**Computed change in volume per atom and distance to the site's neighbours of point defects in crystals that contain silver**

The table below lists the change in volume per atom and distance to the site's neighbours of 8 point defects in crystals that contain silver. All values were calculated with LDA in Quantum ESPRESSO 7.5.

| crystal | crystal structure | defect | change in volume (%) | mean distance to neighbours (Å) |
|---|---|---|---|---|
| LiAg7 | Fm-3m | 14.3% In | 3.38 | 2.8417 |
| Cd2AgAu | Heusler | 25% Zn | -0.43 | 2.8123 |
| Al6NiAg2Pt | Cm | 16.7% Si | -0.69 | 2.8122 |
| Ag2Au2PdSb | P-4m2 | 25% Cd | 0.93 | 2.8019 |
| NiAg5Sn2 | Pmm2 | 25% Ge | -0.88 | 2.7908 |
| Mg2Cu3Ag | R-3m | 16.7% Au | 4.41 | 2.5781 |
| AgCl | rock salt | Cu-doped, cell of 32 atoms | -0.65 | 2.5752 |
| Ag2F | CdI2 type | O-doped, cell of 27 atoms | -0.50 | 2.3162 |

At the top end, the distance to the site's neighbours of LiAg7 with 14.3% In was 2.8417 Å. At the bottom end was O-doped Ag2F, with a distance to the site's neighbours of 2.3162 Å. The change in volume per atom and the distance to the site's neighbours did not appear to be related in any clear way.